## The elastic constant C13 and volume per atom of crystals of space group P4/mmm

We look at the elastic constant C13 and volume per atom of 14 crystals of space group P4/mmm. The numbers are calculated, not measured. The method is MACE-MPA-0, and the program is MACE.

| crystal | C13 (GPa) | volume per atom (Å³) |
|---|---|---|
| Ti4NiIr5 | 152.2 | 14.7 |
| AlCo6Cu | 149.0 | 11.3 |
| La3TiAl2O9 | 136.8 | 11.5 |
| BeNiCu2 | 126.5 | 10.7 |
| Ti4Au3Ir | 119.7 | 16.7 |
| ZrCrN2 | 115.1 | 10.7 |
| HfTiCN | 114.1 | 11.0 |
| Ba2ZrNbO6 | 86.0 | 14.9 |
| KLaRu2S6 | 70.5 | 20.7 |
| Ba2MoPbO6 | 50.0 | 16.0 |
| Li6BrClO2 | 36.2 | 12.4 |
| LiAu2N | 24.4 | 18.1 |
| BaCaHg2O4 | 16.4 | 17.1 |
| CsTlI2 | 5.7 | 44.5 |

The elastic constant C13 and the volume per atom tend to move in opposite directions. A higher elastic constant C13 mostly comes with a smaller volume per atom. An exception appears with Ti4NiIr5 and ZrCrN2. Of the two, Ti4NiIr5 has the higher elastic constant C13: 152.2 GPa versus 115.1 GPa. Its volume per atom, however, is larger: 14.7 Å³ versus 10.7 Å³.

We see the same break with Ti4Au3Ir and Li6BrClO2. For Ti4Au3Ir, the elastic constant C13 is 119.7 GPa. For Li6BrClO2, it is 36.2 GPa. So Ti4Au3Ir has the higher elastic constant C13 of the two. Still, its volume per atom is larger: 16.7 Å³ for Ti4Au3Ir and 12.4 Å³ for Li6BrClO2. Of all crystals in the table, Ti4NiIr5 has the highest elastic constant C13, at 152.2 GPa. The lowest elastic constant C13 belongs to CsTlI2, at 5.7 GPa. The mean elastic constant C13 is 130.7 GPa for the 4 crystals that contain titanium. It is 68.0 GPa for the others.